Crystals of space group R-3m: minimum direct gaps

The following 10 crystals of space group R-3m were calculated with r2SCAN in VASP, and the table gives their minimum direct gaps. The column of mean atomic mass is included for reference and is determined by composition alone.

```
crystal     mean atomic mass (u)  minimum direct gap (eV)
HgPb3Se4                  142.26                    0.721
HgPbS2                    117.98                    1.123
MgCd3Se4                   84.68                    0.598
CsCd4P3                    84.43                    0.306
BaC2                       53.78                    2.555
Zr3HfO8                    48.35                    4.216
Zn2GaIn3O8                 48.07                    2.058
KCoO2                      32.51                    1.875
SnCO4                      32.45                    2.392
MgSiN2                     20.10                    6.037
```

Crystals with a higher mean atomic mass tend to have a smaller minimum direct gap, though not in every case. The tendency does not hold for BaC2 compared with KCoO2. With a higher mean atomic mass (53.78 u, against 32.51 u for KCoO2), BaC2 has a larger minimum direct gap, 2.555 eV against 1.875 eV.